Mean nearest-neighbour distance and density of selected crystals of space group R3m

For 17 crystals of space group R3m I calculated mean nearest-neighbour distance and density with r2SCAN-L. The runs were done in VASP, and the results are in the table. Mean atomic mass is fixed by composition and is listed for reference, not as a result.

```
crystal  mean nearest-neighbour distance (Å)  mean atomic mass (u)  density (g/cm³)
CuCSN                                   1.47                 30.41            2.960
AgCSN                                   1.55                 41.49            3.000
MgSe                                    2.56                 51.64            3.307
ZnBeS2                                  2.16                 34.63            3.390
BaPH                                    1.90                 56.44            3.835
MgSnAsP                                 2.52                 62.23            3.928
Sc2ZnO4                                 2.02                 31.33            4.224
BaAsH                                   2.00                 71.09            4.537
BaSbH                                   2.18                 86.70            4.747
B5As4P                                  2.04                 38.47            4.782
B5As4N                                  1.93                 36.77            4.952
ZnSnAsP                                 2.47                 72.50            5.000
CdSnAsP                                 2.54                 84.25            5.103
B5SbAs4                                 2.09                 47.55            5.385
TaNbCN                                  2.19                 74.97           11.197
ZrHf2N2                                 2.27                 95.24           11.236
HfTaCN                                  2.23                 96.36           13.945
```

Crystals with a higher density tend to have a higher mean atomic mass as well, though not without exceptions. The tendency breaks for B5As4N and BaPH. Although the density of B5As4N (4.952 g/cm³) is higher than that of BaPH (3.835 g/cm³), the mean atomic mass of B5As4N (36.77 u) is lower than that of BaPH (56.44 u).

Volume per atom: 24.44 Å³ for BaPH, 12.33 Å³ for B5As4N. With density equal to mean atomic mass over volume per atom, this difference is what makes BaPH less dense, even though its atoms are heavier. A further exception is B5SbAs4 against BaSbH. B5SbAs4 has 5.385 g/cm³ for density and BaSbH has 4.747 g/cm³, so B5SbAs4 has the higher density, while the mean atomic mass of B5SbAs4 (47.55 u) is lower than that of BaSbH (86.70 u). BaSbH has the heavier atoms but is still less dense than B5SbAs4, because its atoms take up more room: 30.33 Å³ per atom against 14.66 Å³. Density is mean atomic mass over volume per atom, and the volume difference outweighs the mass difference.